For 8 crystals that contain oxygen, the table gives the mean nearest-neighbour distance and density as obtained from PET-OMAD-S calculations carried out with UPET.

| crystal | structure | mean nearest-neighbour distance (Å) | density (g/cm³) |
|---|---|---|---|
| GaSiO3 | P-31m | 1.81 | 4.21 |
| LiTaO3 | Cmcm | 1.90 | 5.65 |
| TiGeO4 | Cmmm | 1.91 | 5.16 |
| Hf2WSiO8 | Pm | 1.93 | 8.83 |
| SrCa3Zn2W2O12 | P1 | 2.02 | 6.33 |
| Sr2VInO6 | P4/mmm | 2.09 | 5.70 |
| Y2HfO5 | Cmcm | 2.10 | 5.95 |
| LaCuTeO | P4/nmm | 2.51 | 7.33 |

As a rule, though not always, a crystal with a higher density also has a larger mean nearest-neighbour distance. The trend does not hold for Hf2WSiO8 and Y2HfO5. With 8.83 g/cm³, Hf2WSiO8 has the higher density (against 5.95 g/cm³ for Y2HfO5), but its mean nearest-neighbour distance is smaller: 1.93 Å against 2.10 Å. The highest density in the table belongs to Hf2WSiO8 (8.83 g/cm³), the lowest to GaSiO3 (4.21 g/cm³).